For 15 crystals that contain zirconium, we calculated the formation energy, density and mean nearest-neighbour distance using LDA as implemented in VASP, and the results are collected here. Unlike the other columns, the mean atomic mass follows from the composition.

| crystal | formation energy (eV/atom) | density (g/cm³) | mean atomic mass (u) | mean nearest-neighbour distance (Å) |
|---|---|---|---|---|
| Zr2TeSeS2 (P3m1) | −1.23 | 5.39 | 76 | 2.6462 |
| Zr5TaSi2C4 (P-3m1) | −0.87 | 7.21 | 62 | 2.3489 |
| Sr2ZrNbS2O4 (I4/m) | −2.80 | 5.08 | 49 | 2.2650 |
| ZrHfAs3Se (P4mm) | −0.99 | 8.61 | 96 | 2.7444 |
| Zr4ZnPt (C2/m) | −0.46 | 9.06 | 104 | 2.8437 |
| ZrTiC2 (P-3m1) | −0.86 | 6.07 | 41 | 2.2264 |
| ZrWGe (Ima2) | −0.25 | 11.47 | 116 | 2.6534 |
| Zr2SiGeO8 (I-4) | −3.27 | 5.75 | 34 | 1.7800 |
| ZrHf4N5 (Immm) | −2.21 | 12.96 | 88 | 2.2255 |
| Zr2Hf4C3N3 (C2/m) | −1.49 | 11.49 | 81 | 2.2516 |
| ZrMoS4 (P-6m2) | −1.20 | 4.63 | 53 | 2.4647 |
| Zr3As4 (I-43d) | −1.03 | 7.35 | 82 | 2.7518 |
| ZrSi3O8 (P2/m) | −3.18 | 4.74 | 25 | 1.8059 |
| ZrHfV2W2 (Pmma) | −0.10 | 12.38 | 123 | 2.7350 |
| ZrNiGe2 (Pmn2_1) | −0.53 | 7.85 | 74 | 2.4602 |

At the two ends of the formation energy range sit ZrHfV2W2, with −0.10 eV/atom, and Zr2SiGeO8, with −3.27 eV/atom. As a general tendency, the mean nearest-neighbour distance is larger in crystals whose formation energy is higher.

An exception appears for ZrTiC2 and Zr2TeSeS2, where ZrTiC2 has the higher formation energy (−0.86 eV/atom against −1.23 eV/atom) but a smaller mean nearest-neighbour distance (2.2264 Å against 2.6462 Å). The 3 crystals that contain oxygen have a mean formation energy of −3.08 eV/atom, compared with −0.93 eV/atom for the rest.